Below you'll find the defect formation energy and maximum gap near the Fermi level of 10 selenium vacancies in crystals that contain selenium. Everything was calculated in VASP at the r2SCAN+rVV10 level.

| crystal | crystal structure | defect | defect formation energy (eV) | max. gap near the Fermi level (eV) |
|---|---|---|---|---|
| W2TeSe3 | P3m1 | Se vacancy (site 3 of 6), cell of 35 atoms | 3.560 | 0.21 |
| PtSn3Se8 | P-3m1 | Se vacancy (site 4 of 4), cell of 35 atoms | 1.496 | 0.34 |
| W2Mo2Te5Se3 | P3m1 | Se vacancy (site 3 of 3), cell of 35 atoms | 3.697 | 0.40 |
| MoSeS | P-6m2 | Se vacancy, cell of 23 atoms | 2.886 | 0.40 |
| Ge4TeSe2S | Pm | Se vacancy (site 2 of 2), cell of 31 atoms | 2.572 | 0.44 |
| GeSnTeSe | Pm | Se vacancy (next to 3 Ge), cell of 31 atoms | 2.318 | 0.48 |
| WSeS | P6_3mc | Se vacancy, cell of 23 atoms | 3.030 | 0.49 |
| GeBiSb3Se7 | P3m1 | Se vacancy (site 5 of 7), cell of 35 atoms | 1.544 | 0.52 |
| W4Se7S | Pm | Se vacancy (site 5 of 7), cell of 23 atoms | 3.341 | 0.56 |
| WSe2 | P6_3/mmc | Se vacancy, cell of 23 atoms | 2.351 | 0.64 |

Between maximum gap near the Fermi level and defect formation energy there's no clear relation in this table. The range of maximum gap near the Fermi level runs from 0.21 eV for the Se vacancy in W2TeSe3 up to 0.64 eV for the Se vacancy in WSe2. Take the 4 crystals that contain tellurium: mean maximum gap near the Fermi level 0.38 eV. The others: mean maximum gap near the Fermi level 0.49 eV.